For this table we took 6 crystals that contain tin and ran PBE+D3(BJ) calculations in VASP to get their densities of states near the Fermi level. All the crystal structures had been relaxed beforehand with r2SCAN, and those were the structures the calculations used. The mean atomic mass column came from the formulas, not from the calculations.

```
crystal     structure  DOS within 0.2 eV of the Fermi level (states/eV per atom)  mean atomic mass (u)
Si3GeSnC3          Cm                                                       0.10                    39
SiGe5Sn2         P3m1                                                       0.11                    79
Si3Ge2SnC2       Cmm2                                                       0.21                    47
AlCu3Ag3Sn         Pm                                                       0.29                    82
InCu2Au2Sn       I4mm                                                       0.31                   126
Au5Sn           F-43m                                                       0.56                   184
```

For density of states near the Fermi level, the range ran from 0.10 states/eV per atom for Si3GeSnC3 up to 0.56 states/eV per atom for Au5Sn. Crystals whose mean atomic mass was higher usually had a density of states near the Fermi level that was higher as well, with some exceptions. Take SiGe5Sn2 and Si3Ge2SnC2. SiGe5Sn2 had a higher mean atomic mass (79 u vs. 47 u) but a lower density of states near the Fermi level (0.11 states/eV per atom vs. 0.21 states/eV per atom), which went against the trend. When we split the table, the 3 crystals that contain germanium averaged a density of states near the Fermi level of 0.14 states/eV per atom and the rest one of 0.39 states/eV per atom.